## Crystals that contain titanium: formation energy and mean nearest-neighbour distance

Calculations with PBE in CP2K 2026.2 were performed for 17 crystals that contain titanium, and the resulting formation energy and mean nearest-neighbour distance are collected in the table below. Unlike the other columns, the mean atomic mass was not calculated but derived from the formula. Whether each of these crystals can actually be made is not established by such calculations. Some are known only on paper.

<table>
<tr><th>crystal</th><th>formation energy (eV/atom)</th><th>mean nearest-neighbour distance (Å)</th><th>mean atomic mass (u)</th></tr>
<tr><td>Ti5Nb (Cm)</td><td>0.04</td><td>2.77</td><td>55.37</td></tr>
<tr><td>TiAlCo (P3m1)</td><td>-0.10</td><td>2.49</td><td>44.59</td></tr>
<tr><td>TiIrGe2 (Pmn2_1)</td><td>-0.39</td><td>2.54</td><td>96.34</td></tr>
<tr><td>TiAl2Ru (F-43m)</td><td>-0.56</td><td>2.67</td><td>50.73</td></tr>
<tr><td>Ti3VSi4 (Pm)</td><td>-0.68</td><td>2.47</td><td>38.36</td></tr>
<tr><td>TiNbAl3PtRu4 (Amm2)</td><td>-0.68</td><td>2.58</td><td>82.11</td></tr>
<tr><td>ZrTiSi2 (Pmc2_1)</td><td>-0.83</td><td>2.55</td><td>48.82</td></tr>
<tr><td>TiMoN2 (Cc)</td><td>-1.03</td><td>2.15</td><td>42.96</td></tr>
<tr><td>TiTaN2 (P3m1)</td><td>-1.12</td><td>1.98</td><td>64.21</td></tr>
<tr><td>Ti2MoN3 (Immm)</td><td>-1.27</td><td>2.11</td><td>38.95</td></tr>
<tr><td>Ti3Nb2N5 (Immm)</td><td>-1.51</td><td>2.13</td><td>39.94</td></tr>
<tr><td>TiSn3O8 (R-3)</td><td>-1.69</td><td>2.04</td><td>44.33</td></tr>
<tr><td>Zr2HfTiN4 (Pmm2)</td><td>-1.73</td><td>2.24</td><td>58.10</td></tr>
<tr><td>TiNbRu2O8 (P2/m)</td><td>-1.86</td><td>1.99</td><td>39.24</td></tr>
<tr><td>Ca3Ti2SnO9 (Amm2)</td><td>-2.74</td><td>1.99</td><td>31.91</td></tr>
<tr><td>Sr3Ti2SnO9 (Cmmm)</td><td>-2.77</td><td>2.13</td><td>41.42</td></tr>
<tr><td>BaTiO3 (P4mm)</td><td>-3.10</td><td>2.09</td><td>46.64</td></tr>
</table>

The smallest mean nearest-neighbour distance is obtained for TiTaN2, with 1.98 Å, and the largest for Ti5Nb, with 2.77 Å. For most entries, a higher formation energy is accompanied by a larger mean nearest-neighbour distance. An exception is found in TiTaN2 and Sr3Ti2SnO9: TiTaN2 has the higher formation energy of the two (-1.12 eV/atom against -2.77 eV/atom), yet its mean nearest-neighbour distance is smaller than that of Sr3Ti2SnO9 (1.98 Å against 2.13 Å).